**Calculated electron affinity, ionisation energy and surface energy of films that contain cadmium**

We consider here 18 films that contain cadmium, whose electron affinity, ionisation energy and surface energy were computed with PBE in GPAW and are listed in the table that follows.

```
crystal           crystal structure    film  electron affinity (eV)  ionisation energy (eV)  surface energy (J/m²)
CaCdF4(100)                    Pmmn   3.9 Å                     3.3                   7.443                  0.441
HfCdO3(001)                    C2/m  21.2 Å                     3.6                   6.136                  0.843
CdS(11-20)                 wurtzite   8.4 Å                     4.3                   6.132                  0.316
MgCd2SeS2(11-20)               P3m1   8.4 Å                     4.2                   6.120                  0.372
Cd3Se2S(100)                   Imm2   8.6 Å                     4.4                   5.851                  0.351
MgCdSe2(10-10)               P6_3mc  11.2 Å                     4.6                   5.744                  0.415
Cd3TeSeS(11-20)                P3m1   4.4 Å                     3.7                   5.715                  0.179
CdHgSeS(11-20)                  R3m   6.5 Å                     4.4                   5.622                  0.250
MgZnCdO3(11-20)                P3m1   6.7 Å                     4.3                   5.573                  0.980
CdHgTeSe(11-20)                 R3m   4.6 Å                     3.8                   5.401                  0.124
Cs2CdF4(001)                 I4/mmm   7.4 Å                     1.4                   5.391                  0.105
Cd3Te2Se(010)                  Imm2  13.8 Å                     4.3                   5.354                  0.198
Cd2AsCl(11-20)                 P3m1   6.7 Å                     4.2                   5.272                  0.142
CdSn2Te2Se(010)              P2_1/m   8.8 Å                     4.1                   4.757                  0.119
CdSnTe2(11-20)                 R-3m   8.9 Å                     4.2                   4.599                  0.157
CaCd2As2(11-20)               P-3m1   6.7 Å                     4.2                   4.402                  0.634
BaCd2BiSb(11-20)               P3m1   4.9 Å                     3.0                   4.072                  0.326
Mg5CdO6(100)                   C2/m   4.6 Å                     3.8                   3.800                  2.296
```

The surface energy does not appear to follow the ionisation energy in any consistent way here. At 2.296 J/m², the surface energy of Mg5CdO6(100) is the highest in the table, whereas that of Cs2CdF4(001), at 0.105 J/m², is the lowest.